Using UPET at the PET-OMat-S level, we obtain the density and mean nearest-neighbour distance of 12 crystals that contain germanium, listed in the table. We take the mean atomic mass directly from the formula, not from the calculations.

\begin{tabular}{lrrr}
\hline
crystal & density (g/cm³) & mean nearest-neighbour distance (Å) & mean atomic mass (u) \\
\hline
Li4SiGeO6 (Cm) & 2.947 & 1.7692 & 18.7 \\
Si4GeSn2C5 (Pm) & 4.826 & 1.9725 & 40.2 \\
Si3Ge3C2 (P3m1) & 4.313 & 2.1117 & 40.8 \\
Hf2TiGeO8 (P2) & 6.579 & 1.9441 & 50.5 \\
ZrTi3Si4Ge4 (C2) & 5.575 & 2.5983 & 53.1 \\
Ga3Ge2BiS8 (C222) & 4.676 & 2.4815 & 58.6 \\
TiMoGe4 (P4/mmm) & 7.600 & 2.7244 & 72.4 \\
Ga2Co3GeSn (C2/c) & 8.340 & 2.4515 & 72.5 \\
Ni2PtIrSi3Ge (Pm) & 9.902 & 2.3613 & 82.7 \\
Ti3Pt3SiGe2 (P3m1) & 9.447 & 2.5606 & 100.2 \\
PtIrSiGe (Pm) & 12.971 & 2.4573 & 122.0 \\
Ge2Sn3Pb9 (R3m) & 7.184 & 2.8892 & 169.0 \\
\hline
\end{tabular}

The table shows a tendency for the mean nearest-neighbour distance to increase with the mean atomic mass. A case that does not fit is the comparison of Ni2PtIrSi3Ge (mean atomic mass 82.7 u, mean nearest-neighbour distance 2.3613 Å) with ZrTi3Si4Ge4 (mean atomic mass 53.1 u, mean nearest-neighbour distance 2.5983 Å), where the higher mean atomic mass is accompanied by a smaller mean nearest-neighbour distance.

Another exception concerns PtIrSiGe and TiMoGe4. The mean atomic mass of PtIrSiGe reaches 122.0 u, while that of TiMoGe4 is 72.4 u, but the mean nearest-neighbour distance of PtIrSiGe is smaller at 2.4573 Å compared with 2.7244 Å for TiMoGe4. Ge2Sn3Pb9 gives the largest mean nearest-neighbour distance, 2.8892 Å. At the other end, Li4SiGeO6 gives 1.7692 Å.